Exercise: longitudinal speed of sound and transverse speed of sound for a set of crystals that contain rhenium

We begin with a table of 9 crystals that contain rhenium, giving the longitudinal speed of sound and transverse speed of sound of each as calculated with SevenNet-l3i5 in the program SevenNet.

| crystal | structure | longitudinal speed of sound (km/s) | transverse speed of sound (km/s) |
|---|---|---|---|
| Cs2ReCl6 | Fm-3m | 1.881 | 0.950 |
| AgReO4 | I4_1/a | 2.163 | 0.780 |
| ZnRePb2O6 | Fm-3m | 4.297 | 1.932 |
| LuRe2SiC | Cmcm | 4.644 | 1.900 |
| Re2W3 | R-3m | 4.843 | 2.139 |
| PdIrRe6 | P-6m2 | 4.943 | 2.248 |
| RuRe5 | P-62m | 4.960 | 2.071 |
| ReMoO6 | P4/nmm | 6.445 | 3.607 |
| ReW3O12 | P4/mmm | 7.457 | 4.104 |

Of all the crystals listed, ReW3O12 has the highest longitudinal speed of sound (7.457 km/s) and Cs2ReCl6 the lowest (1.881 km/s). Crystals with a higher transverse speed of sound tend, on the whole, to have a higher longitudinal speed of sound as well. This does not hold for every pair. Although the transverse speed of sound of Cs2ReCl6 (0.950 km/s) is higher than that of AgReO4 (0.780 km/s), the longitudinal speed of sound of Cs2ReCl6 is lower: 1.881 km/s against 2.163 km/s.